This table lists the band gaps of 12 crystals that contain aluminium, calculated with evGW0@PBEsol in VASP. Before these calculations, all structures had been relaxed with r2SCAN. Unlike the other columns, the mean atomic mass is simply worked out from each formula.

```
crystal    structure  band gap (eV)  mean atomic mass (u)
Al3GaSb4       P-43m           1.09                  79.7
AlGaIn2N4        R3m           1.30                  47.8
Al7As3P4         R3m           1.87                  38.4
GaAl3As4       P-43m           1.94                  56.3
AlSe            Pnnm           2.54                  53.0
Sc2AlInN4         Cm           2.63                  36.0
Al3InN4         P3m1           2.80                  31.5
Be2AlCuS4      I-42m           3.52                  29.6
Al2TeS2       I4_1md           4.12                  49.1
ScAl3N4         P3m1           4.69                  22.7
GaAl3N4        P-43m           4.98                  25.8
GaAl3N4         P3m1           5.10                  25.8
```

The largest band gap in the table belongs to GaAl3N4 (P3m1), at 5.10 eV, and the smallest band gap belongs to Al3GaSb4, at 1.09 eV. In most cases, the crystals with a higher mean atomic mass show a smaller band gap. Al2TeS2 doesn't follow this tendency: its mean atomic mass is higher than that of Sc2AlInN4 (49.1 u against 36.0 u), yet its band gap is larger (4.12 eV against 2.63 eV). Calculations like these don't show whether all of these crystals can actually be made, and some of them exist only on paper.